The values in the table below are the transverse speed of sound, mean nearest-neighbour distance and longitudinal speed of sound of 16 crystals of space group R3, calculated with SevenNet-0 using SevenNet 0.13.0.

```
crystal,transverse speed of sound (km/s),mean nearest-neighbour distance (Å),longitudinal speed of sound (km/s)
AlGa3O6,3.881,1.93,7.51
MgZrCdGeO6,3.631,1.99,6.82
Sc2AlGa3In2O12,3.444,1.97,6.70
Na3Ta2AgSb2O12,3.380,2.08,6.10
YGa3O6,3.200,1.98,6.41
MgZnGeSnO6,3.088,1.97,6.14
HfZn2SnO6,3.051,2.03,5.99
ZrHf3WMoN6,2.877,2.22,5.64
MgZn5O6,2.846,2.00,6.08
LiSn2BiO6,2.745,2.12,5.00
MgHf2ZnO6,2.694,2.05,5.43
TaMnMoP3,2.539,2.39,5.26
In3AsO6,1.937,2.10,4.50
La2TiBiO6,1.918,2.13,3.87
TiNi8Si6Ge,1.904,2.37,5.54
Si5Sn3,1.623,2.49,3.78
```

- The longitudinal speed of sound and the mean nearest-neighbour distance broadly run against each other here, so that a higher longitudinal speed of sound usually comes with a smaller mean nearest-neighbour distance.
- TiNi8Si6Ge and In3AsO6 go against the trend. With a longitudinal speed of sound of 5.54 km/s, TiNi8Si6Ge lies above In3AsO6 at 4.50 km/s, while its mean nearest-neighbour distance is larger, at 2.37 Å against 2.10 Å.
- The same happens with TaMnMoP3 and La2TiBiO6. At 5.26 km/s, TaMnMoP3 has a higher longitudinal speed of sound than La2TiBiO6 (3.87 km/s), but its mean nearest-neighbour distance (2.39 Å) is still larger than that of La2TiBiO6 (2.13 Å).
- No crystal in the table has a mean nearest-neighbour distance above that of Si5Sn3, which is 2.49 Å, or below that of AlGa3O6, which is 1.93 Å.